**Data on crystals that contain zinc: band gap, effective electron mass and effective hole mass**

Listed here are 11 crystals that contain zinc together with their band gap, effective electron mass and effective hole mass, which were computed with r2SCAN+rVV10 using VASP. The crystal structures used here had been relaxed beforehand with r2SCAN. Unlike the other columns, the mean atomic mass is derived from the formula rather than calculated.

| crystal | band gap (eV) | electron mass (mₑ) | mean atomic mass (u) | hole mass (mₑ) |
|---|---|---|---|---|
| ZnSiO3 (Imm2) | 3.22 | 0.36 | 28.29 | 1.05 |
| ZnSiN2 (Pna2_1) | 3.86 | 0.34 | 30.37 | 1.17 |
| Mg2Zn5CdO8 (P1) | 1.48 | 0.23 | 38.49 | 0.79 |
| ZnAlGaS4 (I-4) | 3.48 | 0.28 | 41.48 | 0.56 |
| Zn3Cd2SeS4 (R3m) | 1.69 | 0.16 | 62.82 | 0.36 |
| ZnCdSeS (P3m1) | 1.24 | 0.14 | 72.21 | 0.38 |
| ZnCd2HgS4 (P3m1) | 1.01 | 0.13 | 77.38 | 0.34 |
| ZnPbSeS (P3m1) | 0.76 | 0.70 | 95.90 | 0.67 |
| ZnCd2HgSe4 (P3m1) | 0.50 | 0.06 | 100.83 | 0.17 |
| Zn3Cd3Te5Se (P3m1) | 0.72 | 0.12 | 104.20 | 0.28 |
| ZnCd2HgTe4 (P3m1) | 0.63 | 0.06 | 125.15 | 0.15 |

In general, a larger effective electron mass goes along with a larger effective hole mass in this set. ZnPbSeS and ZnSiN2 go against this: ZnPbSeS has the larger effective electron mass of the two (0.70 mₑ against 0.34 mₑ), yet its effective hole mass is smaller (0.67 mₑ against 1.17 mₑ). Averaged over the 7 entries that contain cadmium, the effective electron mass is 0.13 mₑ, compared with 0.42 mₑ for the rest.